## Crystals that contain bismuth: Young's modulus, mean nearest-neighbour distance and elastic constant C33

This table contains calculated Young's modulus, mean nearest-neighbour distance and elastic constant C33 for 8 crystals that contain bismuth. Method: PBEsol. Program: unnamed code.

| crystal | structure | Young's modulus (GPa) | mean nearest-neighbour distance (Å) | C33 (GPa) |
|---|---|---|---|---|
| LiBiO3 | R-3c | 164 | 1.9482 | 167.95 |
| AlGaBiP | P3m1 | 67 | 2.4623 | 113.65 |
| Al3BiAs2 | I-4m2 | 82 | 2.5228 | 88.39 |
| CaCdBiF | P4/nmm | 49 | 2.6940 | 61.56 |
| Ti3Nb3Bi2 | R32 | 67 | 2.7085 | 177.14 |
| MgGeBi2 | I-42d | 31 | 2.7750 | 42.79 |
| AgPtBi2 | P-3m1 | 67 | 2.8232 | 138.05 |
| AgSnBi | R-3m | 40 | 2.8234 | 64.81 |

- Crystals with a larger mean nearest-neighbour distance tend to have a lower Young's modulus.
- The tendency does not hold in every case. Compare AgPtBi2 and CaCdBiF: the former has the larger mean nearest-neighbour distance (2.8232 Å against 2.6940 Å), but its Young's modulus is higher (67 GPa against 49 GPa).
- Of all entries, AgSnBi has the largest mean nearest-neighbour distance, 2.8234 Å, and LiBiO3 the smallest mean nearest-neighbour distance, 1.9482 Å.